# Band gaps of crystals of space group P-3m1

This table covers 8 crystals of space group P-3m1. Their band gaps were calculated in FLEUR at the PBEsol level. Geometries were relaxed with PBE before the runs reported here. No calculation is needed for the mean atomic mass, which the formula fixes.

| crystal | band gap (eV) | mean atomic mass (u) |
|---|---|---|
| Al2InN3 | 2.3 | 35.1 |
| AlGaCu2O4 | 1.2 | 36.0 |
| Na3ICl2 | 2.8 | 44.5 |
| YScInN3 | 0.5 | 48.5 |
| ZnPb2Se3 | 0.0 | 119.4 |
| CdPb2Se3 | 0.5 | 127.3 |
| HgPb2Se3 | 0.0 | 142.0 |
| Sn3Bi2 | 0.0 | 154.8 |

The series ZnPb2Se3 0.0 eV, CdPb2Se3 0.5 eV, HgPb2Se3 0.0 eV shows no steady trend in band gap down the group. Broadly, a larger band gap goes with a lower mean atomic mass in this set. Compare Na3ICl2 and Al2InN3: Na3ICl2 has the larger band gap, 2.8 eV against 2.3 eV, yet its mean atomic mass of 44.5 u is higher than the 35.1 u found for Al2InN3. Averaged over the 3 entries that contain lead, the band gap is 0.2 eV. For the rest it is 1.4 eV.